The table lists mean nearest-neighbour distance and surface energy for 12 films with (001) faces, calculated at the PET-MAD-S 1.6 level with UPET.

```
crystal       crystal structure    film  mean nearest-neighbour distance (Å)  surface energy (J/m²)
BaCl2(001)                 Pnma   4.7 Å                               3.0528                    0.2
In(001)                     fcc  11.7 Å                               3.3248                    0.4
La2BiTe(001)           I4_1/amd   9.7 Å                               3.2156                    0.5
CuAgSn(001)              I4/mmm  18.9 Å                               2.7084                    0.6
Ag(001)                     fcc   8.3 Å                               2.8713                    1.0
HfNF(001)                   P-1  10.6 Å                               2.0333                    1.5
TaC(001)              rock salt   4.5 Å                               2.1971                    1.8
Ru2SiGe(001)               P2_1   4.8 Å                               2.4072                    2.3
RhRu(001)                  C2/m   4.6 Å                               2.4799                    2.7
WMo2(001)                  Fmmm  13.3 Å                               2.6779                    3.0
OsSi(001)                 P2_13   9.5 Å                               2.3749                    3.1
HfTi2N3(001)               Immm   4.6 Å                               2.1104                    3.2
```

Where the mean nearest-neighbour distance is larger, the surface energy is usually lower. Compared with HfNF(001), WMo2(001) has a larger mean nearest-neighbour distance, 2.6779 Å against 2.0333 Å, but a higher surface energy, 3.0 J/m² against 1.5 J/m². In(001) has the largest mean nearest-neighbour distance (3.3248 Å), HfNF(001) the smallest (2.0333 Å).